Calculated Fermi velocity, density of states near the Fermi level and mean nearest-neighbour distance for elemental crystals

Calculations with r2SCAN in GPAW give the Fermi velocity, density of states near the Fermi level and mean nearest-neighbour distance of the 11 elemental crystals shown in the table.

```
crystal  structure  mean Fermi velocity (×10⁵ m/s)  DOS within 0.2 eV of the Fermi level (states/eV per atom)  mean nearest-neighbour distance (Å)
Cs             bcc                             6.1                                                      1.180                               5.4467
La          I4/mmm                             3.7                                                      2.071                               3.6681
Na             bcc                            11.2                                                      0.443                               3.6585
Pb        I4_1/amd                            12.7                                                      0.553                               3.2071
Sb        I4_1/amd                            14.5                                                      0.500                               3.1228
Mg             bcc                            11.3                                                      0.398                               3.0820
In        I4_1/amd                            13.8                                                      0.504                               3.0629
Ru             fcc                             7.1                                                      1.048                               2.6811
Ge        I4_1/amd                            14.0                                                      0.367                               2.6547
Si           Pm-3m                            13.6                                                      0.401                               2.5264
S             C2/m                             5.0                                                      0.336                               2.2642
```

As a rule, though not without exception, a crystal with a higher density of states near the Fermi level also has a larger mean nearest-neighbour distance. The trend does not hold for every pair. Ru has the higher density of states near the Fermi level (1.048 states/eV per atom against 0.443 states/eV per atom), yet its mean nearest-neighbour distance is smaller than that of Na (2.6811 Å against 3.6585 Å). The mean nearest-neighbour distance ranges from 2.2642 Å for S to 5.4467 Å for Cs.